**Computed longitudinal speed of sound and mean nearest-neighbour distance of crystals that contain rhenium**

We run UPET 0.3.1 with PET-OMAD-S on 11 crystals that contain rhenium and report their calculated longitudinal speed of sound and mean nearest-neighbour distance in the table.

<table>
<tr><th>crystal</th><th>structure</th><th>longitudinal speed of sound (km/s)</th><th>mean nearest-neighbour distance (Å)</th></tr>
<tr><td>ZrHfV2Re2</td><td>Imm2</td><td>4.4</td><td>2.732</td></tr>
<tr><td>ZrVRe</td><td>Imma</td><td>4.7</td><td>2.739</td></tr>
<tr><td>ZnAlRe2Mo2</td><td>Cm</td><td>5.1</td><td>2.624</td></tr>
<tr><td>TiVRe</td><td>Imma</td><td>5.1</td><td>2.649</td></tr>
<tr><td>ReMo</td><td>CsCl type</td><td>5.2</td><td>2.691</td></tr>
<tr><td>Re2Si</td><td>I4/mmm</td><td>5.4</td><td>2.554</td></tr>
<tr><td>TaReMoP3</td><td>P-6</td><td>5.8</td><td>2.443</td></tr>
<tr><td>Ti4Fe3Re</td><td>Im-3m</td><td>6.0</td><td>2.571</td></tr>
<tr><td>TaNbRe2Si8</td><td>P-1</td><td>6.6</td><td>2.616</td></tr>
<tr><td>NbReSi4</td><td>C2/m</td><td>7.0</td><td>2.616</td></tr>
<tr><td>ReW3O12</td><td>Im-3m</td><td>7.6</td><td>1.884</td></tr>
</table>

Where the longitudinal speed of sound is higher, the mean nearest-neighbour distance is usually smaller. An exception is NbReSi4, whose longitudinal speed of sound of 7.0 km/s is higher than that of TaReMoP3 (5.8 km/s), while its mean nearest-neighbour distance, 2.616 Å, is larger than that of TaReMoP3, 2.443 Å. The mean nearest-neighbour distance ranges from 1.884 Å for ReW3O12 to 2.739 Å for ZrVRe.